**Values of outward shift of the neighbours and maximum shift of a host atom for point defects in crystals that contain manganese**

For 18 point defects in crystals that contain manganese, the table gives the outward shift of the neighbours and maximum shift of a host atom, all calculated in SevenNet 0.13.0 at the SevenNet-0 level.

| crystal | crystal structure | defect | mean outward shift of neighbours (Å) | max. shift of a host atom (Å) |
|---|---|---|---|---|
| Ba3Mn2O8 | R-3m | O vacancy (5-fold site), cell of 25 atoms | 0.8 | 0.82 |
| MnGeP2Se6 | – | Se-on-P antisite, sheet, cell of 30 atoms | 0.3 | 0.47 |
| MnGeO3 | R-3 | Ge vacancy, cell of 39 atoms | 0.2 | 0.44 |
| Mn2ZnO4 | I4_1/amd | Zn vacancy, cell of 27 atoms | 0.2 | 0.37 |
| MnAlO3 | P-1 | O vacancy (site 3 of 3), cell of 29 atoms | 0.1 | 0.34 |
| MnF2 | P4_2/mnm | F vacancy, cell of 23 atoms | 0.2 | 0.27 |
| MnSnO4 | P2/m | O vacancy (3-fold site), cell of 23 atoms | 0.1 | 0.26 |
| MnInNi2 | Heusler | In vacancy, cell of 31 atoms | −0.3 | 0.26 |
| MgMn3F8 | Immm | F vacancy (site 3 of 3), cell of 23 atoms | 0.2 | 0.25 |
| MnFe3F8 | Cmmm | F vacancy (site 1 of 3), cell of 23 atoms | 0.2 | 0.25 |
| Mn2In2O7 | Fd-3m | Mn vacancy, cell of 43 atoms | 0.2 | 0.24 |
| Mn2As | P4/nmm | Mn vacancy (12-fold site), cell of 23 atoms | 0.0 | 0.21 |
| Li2MnF4 | Cmmm | Mn-on-Li antisite, cell of 28 atoms | 0.1 | 0.20 |
| MnIn2FeO6 | P-6m2 | O vacancy (next to 3 Fe), cell of 29 atoms | 0.2 | 0.18 |
| TaMnAl10 | P312 | Al vacancy (site 2 of 5), cell of 35 atoms | 0.0 | 0.15 |
| MnSnO3 | R-3 | Sn-on-Mn antisite, cell of 40 atoms | 0.0 | 0.07 |
| MnFeCo3Ni3 | R-3m | Fe-on-Co antisite, cell of 32 atoms | 0.0 | 0.05 |
| MnCrO4 | Cmmm | Mn-on-Cr antisite, cell of 24 atoms | 0.0 | 0.02 |

In most cases, the crystals with a larger outward shift of the neighbours also show a larger maximum shift of a host atom. Not every pair fits. The outward shift of the neighbours of the O vacancy in MnIn2FeO6 is larger than that of the In vacancy in MnInNi2 (0.2 Å against −0.3 Å), and still the maximum shift of a host atom of the O vacancy in MnIn2FeO6 is smaller (0.18 Å against 0.26 Å).